# Calculated volume per atom and formation energy for crystals of space group R-3m

Below are 14 crystals of space group R-3m, each with its volume per atom and formation energy as calculated with SevenNet-0 in SevenNet 0.13.0.

```
crystal	volume per atom (Å³)	formation energy (eV/atom)
LaOF	16.173	-3.885
Mg2Ti3GaO8	11.117	-2.688
Sr3As2O8	14.536	-2.313
Rb2LiInCl6	28.062	-1.708
CuPF4	11.883	-1.322
Sr2IN	27.557	-1.187
Zr4HfP3C2	16.212	-1.168
YGaN2	12.239	-0.824
ErTaC2	13.104	-0.634
Sn2Pb3Se3S2	27.971	-0.501
AlAu	17.502	-0.364
MgGeP2	17.521	-0.248
Al3Cu2	14.230	-0.125
Fe2CoNi	11.294	-0.022
```

In this table the formation energy and the volume per atom show no clear relation. The volume per atom ranges from 11.117 Å³ for Mg2Ti3GaO8 up to 28.062 Å³ for Rb2LiInCl6.